### Indium vacancies: defect formation energy, maximum shift of a host atom and outward shift of the neighbours

The table gives calculated defect formation energy, maximum shift of a host atom and outward shift of the neighbours for 13 indium vacancies. The calculations were done in UPET at the PET-OMat-S+D3(BJ) level.

```
crystal,crystal structure,defect,defect formation energy (eV),max. shift of a host atom (Å),mean outward shift of neighbours (Å)
InS,R3m,"In vacancy (site 1 of 2), cell of 27 atoms",1.2,1.56,0.3
GaInTe2,P-6m2,"In vacancy, cell of 31 atoms",1.9,1.34,-0.8
Al3In2Sb5,R3m,"In vacancy (site 1 of 2), cell of 29 atoms",1.9,0.57,-0.5
Ga3InSe4,P3m1,"In vacancy, −1% biaxial strain in the (0001) plane, cell of 31 atoms",2.8,1.40,0.1
InAs,zinc blende,"In vacancy, cell of 31 atoms",3.0,0.45,-0.4
AlGaInP3,C2,"In vacancy (site 2 of 2), cell of 35 atoms",3.1,0.78,0.2
In5As2P2N,R3m,"In vacancy (site 5 of 5), cell of 29 atoms",3.4,0.52,-0.4
AlIn4As4P,R3m,"In vacancy (site 3 of 4), cell of 29 atoms",3.7,0.51,-0.3
GaIn5P6,P3m1,"In vacancy (site 3 of 5), cell of 35 atoms",4.1,0.29,-0.3
YScIn2N4,Pmmm,"In vacancy, cell of 31 atoms",4.1,0.17,0.1
InP,wurtzite,"In vacancy, cell of 35 atoms",4.2,0.38,-0.3
Sc2AlIn2N5,R3m,"In vacancy (site 2 of 2), cell of 39 atoms",4.3,0.11,0.1
AlGaIn2N4,Pc,"In vacancy (site 2 of 2), cell of 31 atoms",5.2,0.77,0.4
```

The highest defect formation energy we found belongs to the In vacancy in AlGaIn2N4, at 5.2 eV. The lowest belongs to the In vacancy in InS, at 1.2 eV. Most of the time, the crystals whose maximum shift of a host atom is larger are the ones whose defect formation energy is lower.

The In vacancy in AlGaIn2N4 and the In vacancy in InAs depart from this pattern. The maximum shift of a host atom is larger for the In vacancy in AlGaIn2N4 (0.77 Å) than for the In vacancy in InAs (0.45 Å), yet the defect formation energy of the In vacancy in AlGaIn2N4, at 5.2 eV, is higher than the 3.0 eV found for the In vacancy in InAs. On average, the defect formation energy is 4.2 eV for the 4 crystals that contain nitrogen and 2.9 eV for the rest. The defects are neutral, and their energies refer to atoms exchanged with the pure elements.